The table lists the formation energy, minimum optical phonon frequency and lattice parameter a of 8 crystals of space group I-42d that contain tellurium, as calculated with PBE in VASP 6.6.1.

\begin{tabular}{lrrr}
\hline
crystal & formation energy (eV/atom) & min. optical phonon at Γ (cm⁻¹) & a (Å) \\
\hline
LiGaTe2 & -0.631 & 47.57 & 6.40 \\
AlCuTe2 & -0.344 & 57.35 & 6.10 \\
AgInTe2 & -0.291 & 31.04 & 6.57 \\
LiInTe2 & -0.636 & 42.89 & 6.52 \\
AlAgTe2 & -0.361 & 31.31 & 6.41 \\
InCuTe2 & -0.277 & 49.67 & 6.29 \\
GaAgTe2 & -0.288 & 30.37 & 6.41 \\
MgCdTe2 & -0.666 & 42.41 & 6.56 \\
\hline
\end{tabular}

A tendency can be seen for the minimum optical phonon frequency to be lower in crystals whose lattice parameter a is larger. MgCdTe2 and GaAgTe2 go against this. Although the lattice parameter a of MgCdTe2 (6.56 Å) is larger than that of GaAgTe2 (6.41 Å), a higher minimum optical phonon frequency is obtained for MgCdTe2: 42.41 cm⁻¹ against 30.37 cm⁻¹. LiGaTe2 and GaAgTe2 have nearly the same lattice parameter a (6.40 Å and 6.41 Å) but clearly different minimum optical phonon frequency values (47.57 cm⁻¹ and 30.37 cm⁻¹).